Crystals of space group I4/mmm: elastic constant C12, minimum optical phonon frequency and elastic constant C13

For 14 crystals of space group I4/mmm, the elastic constant C12, minimum optical phonon frequency and elastic constant C13 given below were obtained from PET-MAD-S 1.6 calculations carried out in UPET. The mean atomic mass is not a result of the calculations but follows directly from the chemical formula.

```
crystal   C12 (GPa)  mean atomic mass (u)  min. optical phonon at Γ (cm⁻¹)  C13 (GPa)
Na4LiBr5         17                  49.8                            -85.0         11
Li3AuBr4         33                  67.2                            -43.6         19
Cd2SnTe3         36                 121.1                             24.5         26
Cd4PbS5          51                  81.7                             38.6         47
Al3Mo           184                  44.2                            195.4         59
ZnCd2N2          77                  63.6                             78.2         65
Ga2TeS2         167                  66.2                             46.2         65
Al3Mo2          137                  54.6                            144.4         85
Hf2TiC3         121                  73.5                            124.5         87
HfAuGe          149                 149.4                             31.9         96
TaNb2P3         157                  76.6                           -148.4         97
Ti2VCN2         210                  31.1                            174.4        105
Ti2NbN3         253                  38.4                            -35.8        116
Nb4CN2          106                  58.8                             68.1        138
```

A higher elastic constant C12 is, for most entries, accompanied by a higher elastic constant C13. The trend does not hold for Al3Mo and Nb4CN2. Although the elastic constant C12 of Al3Mo, 184 GPa, is higher than that of Nb4CN2, 106 GPa, the elastic constant C13 of Al3Mo (59 GPa) is lower than that of Nb4CN2 (138 GPa). With 253 GPa, Ti2NbN3 has the highest elastic constant C12 of all entries, whereas the elastic constant C12 of Na4LiBr5, 17 GPa, is the lowest. The mean elastic constant C12 is 195 GPa for the 3 crystals that contain titanium and 101 GPa for all other crystals in the table.

Where the table gives a negative phonon frequency, the frequency is imaginary. The corresponding structure is therefore not stable in this form.